Results for crystals of space group P4mm, minimum direct gap, density and formation energy

For 10 crystals of space group P4mm, I calculated minimum direct gap, density and formation energy with r2SCAN+rVV10 in VASP 6.6.1, and the table collects them.

<table>
<tr><th>crystal</th><th>minimum direct gap (eV)</th><th>density (g/cm³)</th><th>formation energy (eV/atom)</th></tr>
<tr><td>MgTiO3</td><td>3.627</td><td>3.272</td><td>−3.045</td></tr>
<tr><td>LiGaO2</td><td>1.186</td><td>3.494</td><td>−1.748</td></tr>
<tr><td>MgZrO3</td><td>3.037</td><td>3.893</td><td>−3.104</td></tr>
<tr><td>MgSnO2</td><td>2.416</td><td>4.214</td><td>−1.973</td></tr>
<tr><td>MgCdGe2O4</td><td>2.243</td><td>5.437</td><td>−1.419</td></tr>
<tr><td>MgCdSn2O4</td><td>1.547</td><td>6.115</td><td>−1.609</td></tr>
<tr><td>CdGeO2</td><td>1.398</td><td>6.559</td><td>−1.009</td></tr>
<tr><td>GePbSe2</td><td>0.852</td><td>6.924</td><td>−0.229</td></tr>
<tr><td>Ba2TiPbO6</td><td>1.972</td><td>7.268</td><td>−2.770</td></tr>
<tr><td>MgCdPb2O4</td><td>1.976</td><td>8.011</td><td>−1.534</td></tr>
</table>

Of all entries, GePbSe2 shows the highest formation energy, −0.229 eV/atom, and MgZrO3 the lowest, −3.104 eV/atom. There is a tendency for minimum direct gap and formation energy to move in opposite directions: where the minimum direct gap is larger, the formation energy is usually lower. Against the tendency, MgCdGe2O4 and LiGaO2 stand the other way round in formation energy: MgCdGe2O4 has the larger minimum direct gap (2.243 eV vs. 1.186 eV), but a formation energy of −1.419 eV/atom, which is higher than −1.748 eV/atom. Going down the group in MgCdGe2O4 −1.419 eV/atom, MgCdSn2O4 −1.609 eV/atom, MgCdPb2O4 −1.534 eV/atom, the formation energy doesn't change in one direction all the way. Similar minimum direct gap doesn't guarantee similar formation energy. For Ba2TiPbO6 and MgCdPb2O4, the minimum direct gap is 1.972 eV and 1.976 eV, while the formation energy is −2.770 eV/atom and −1.534 eV/atom. Averaged over the 3 crystals that contain germanium, the formation energy is −0.886 eV/atom, compared with −2.255 eV/atom for the rest.